**Crystals of space group Pmmm: calculated formation energy, density and density of states near the Fermi level**

We calculated the formation energy, density and density of states near the Fermi level of 18 crystals of space group Pmmm with r2SCAN in the unnamed code. The results are collected in the table below.

| crystal | formation energy (eV/atom) | density (g/cm³) | DOS within 0.2 eV of the Fermi level (states/eV per atom) |
|---|---|---|---|
| BaSrZrNbO6 | −3.3128 | 6.0 | 0.26 |
| Zn2NiPd | −0.4028 | 9.6 | 0.27 |
| CuAgAuSn | 0.0564 | 11.7 | 0.29 |
| ZrTa3C4 | −0.8368 | 12.3 | 0.31 |
| MnInNiRh | −0.3468 | 9.4 | 0.31 |
| Al5Cu | −0.0241 | 3.6 | 0.33 |
| CuAgPdSn | −0.1181 | 10.1 | 0.34 |
| Ta3NbSi4 | −0.2594 | 9.9 | 0.37 |
| Al5Ru | −0.2717 | 4.4 | 0.37 |
| Zr3HfSi4 | −0.5353 | 6.5 | 0.42 |
| HfTi3Si4 | −0.4942 | 5.9 | 0.50 |
| HfCoSi2 | −0.2723 | 8.9 | 0.53 |
| ZrTi2VSi4 | −0.4406 | 4.9 | 0.54 |
| Ti3MoSi4 | −0.4242 | 5.1 | 0.54 |
| NiPtW2 | −0.0323 | 18.1 | 0.74 |
| Ti2NbRu4Mo | −0.4261 | 9.7 | 0.78 |
| Ta2CoNi | −0.0580 | 14.3 | 0.94 |
| PtRu3 | 0.0510 | 14.8 | 1.01 |

For these crystals, the density and the density of states near the Fermi level are not related in any obvious way. Although Zn2NiPd and Ti2NbRu4Mo are almost equal in density (9.6 g/cm³, 9.7 g/cm³), they differ clearly in density of states near the Fermi level (0.27 states/eV per atom, 0.78 states/eV per atom).